Point defects in crystals that contain selenium and their calculated change in volume per atom and distance to the site's neighbours

For 10 point defects in crystals that contain selenium, the table gives the change in volume per atom and distance to the site's neighbours as obtained from PBEsol calculations carried out with VASP.

```
crystal      crystal structure                      defect  change in volume (%)  mean distance to neighbours (Å)
Zn8SeS7                   P3m1                    4.76% Cl                  1.60                           2.5296
ZrSe2                   Pca2_1   Y-doped, cell of 24 atoms                  1.59                           2.8498
Hg2TeSe                    R3m  In-doped, cell of 28 atoms                  0.69                           2.7104
Mg2Cd2Te3Se                R3m  Bi-doped, cell of 32 atoms                  0.32                           2.8303
TeSe                        C2                    16.7% Bi                 -0.10                           2.8242
TeSe5                       P1                       4% Sb                 -0.13                           2.6956
GeSeS                       Cc                    12.5% Sb                 -0.59                           2.6523
Cd3Te2Se                  P3m1  As-doped, cell of 36 atoms                 -1.29                           2.5768
Sn2TeSe                   R-3m                      25% As                 -2.17                           2.9181
Cd4TeSe3                  Pmm2                      25% Al                 -2.87                           2.4975
```

The largest change in volume per atom in the table belongs to Zn8SeS7 with 4.76% Cl (1.60 %), the smallest to Cd4TeSe3 with 25% Al (-2.87 %). No clear trend links the distance to the site's neighbours to the change in volume per atom among the entries listed.